For 13 crystals with the wurtzite structure, the lattice parameter c, density, elastic constant C33 and volume per atom were calculated with PET-OMAD-S, using UPET. The results are given in the following table.

| crystal | c (Å) | density (g/cm³) | C33 (GPa) | volume per atom (Å³) |
|---|---|---|---|---|
| ZnO | 5.218 | 5.722 | 217.36 | 11.809 |
| AlAs | 6.587 | 3.696 | 141.29 | 22.892 |
| HgS | 6.777 | 7.630 | 92.42 | 25.317 |
| AlN | 4.985 | 3.252 | 362.03 | 10.466 |
| CuS | 6.076 | 4.715 | 147.96 | 16.834 |
| AlSb | 7.139 | 4.241 | 104.37 | 29.118 |
| AlP | 6.342 | 2.349 | 161.51 | 20.481 |
| MgS | 6.414 | 2.077 | 70.21 | 22.536 |
| HgTe | 7.563 | 7.873 | 64.72 | 34.608 |
| LiBr | 6.610 | 2.943 | 26.65 | 24.498 |
| InN | 5.723 | 6.887 | 214.12 | 15.531 |
| BeO | 4.378 | 3.020 | 476.74 | 6.877 |
| BAs | 5.581 | 5.213 | 347.18 | 13.653 |

The elastic constant C33 and the lattice parameter c tended to move in opposite directions: where the elastic constant C33 was higher, the lattice parameter c was usually smaller. An exception to this tendency was AlSb: its elastic constant C33 was higher than that of MgS (104.37 GPa against 70.21 GPa), yet its lattice parameter c was larger (7.139 Å against 6.414 Å).